## Calculated volume per atom, band gap and formation energy of crystals that contain zirconium

Listed here are 9 crystals that contain zirconium together with their volume per atom, band gap and formation energy, each obtained from an HSE06 calculation in the unnamed plane-wave code.

```
crystal             volume per atom (Å³)  band gap (eV)  formation energy (eV/atom)
ThZrTiO6 (Cm)                      13.72            5.0                       -3.58
Zr3SnO8 (I-42m)                    11.28            5.6                       -3.06
Zr2TiSnO8 (Pmma)                   11.99            3.6                       -2.96
Zr4TiSn3O16 (Pmm2)                 12.20            3.6                       -2.78
ZrSn3O8 (I-42m)                    11.37            3.6                       -2.02
ZrTi2O (Cmmm)                      14.63            0.0                       -1.51
ZrTi2N (Cmmm)                      14.98            0.0                       -1.10
ZrNi2Si2 (I4/mmm)                  13.50            0.0                       -0.88
ZrTi2C (Cmmm)                      15.78            0.0                       -0.51
```

The formation energy and the band gap tend to move in opposite directions: a higher formation energy usually comes with a smaller band gap. For Zr3SnO8 (formation energy -3.06 eV/atom, band gap 5.6 eV) and ThZrTiO6 (formation energy -3.58 eV/atom, band gap 5.0 eV), the tendency fails: the higher formation energy belongs to Zr3SnO8, yet its band gap is larger.